### On the maximum zone-centre phonon frequency without LO shift, formation energy and mean nearest-neighbour distance of crystals that contain boron

For 10 crystals that contain boron, maximum zone-centre phonon frequency without LO shift, formation energy and mean nearest-neighbour distance were calculated with PET-OMat-S in UPET and are tabulated below.

| crystal | max. phonon at Γ, no LO shift (cm⁻¹) | formation energy (eV/atom) | mean nearest-neighbour distance (Å) |
|---|---|---|---|
| AlBSbP (Pmm2) | 591.12 | 0.093 | 2.193 |
| AlB3SbN3 (Cm) | 1153.04 | -0.387 | 1.683 |
| GaIn2BSb4 (R3m) | 503.24 | 0.194 | 2.597 |
| GaBN2 (R3m) | 1050.55 | -0.476 | 1.659 |
| Y2AlBN4 (Pm) | 1124.72 | -1.163 | 1.853 |
| Ga6BSb4As3 (R3m) | 573.70 | -0.079 | 2.475 |
| GaB4PN4 (R3m) | 1184.37 | -0.488 | 1.629 |
| In3BN4 (R-3m) | 610.48 | 0.693 | 2.200 |
| FePdB2 (Imma) | 729.93 | -0.089 | 2.001 |
| NiPdB2 (Pmn2_1) | 758.98 | -0.080 | 1.974 |

Where the mean nearest-neighbour distance is larger, the formation energy is usually higher too. Compared with GaBN2, Y2AlBN4 has a larger mean nearest-neighbour distance (1.853 Å, 1.659 Å) and still a lower formation energy (-1.163 eV/atom, -0.476 eV/atom).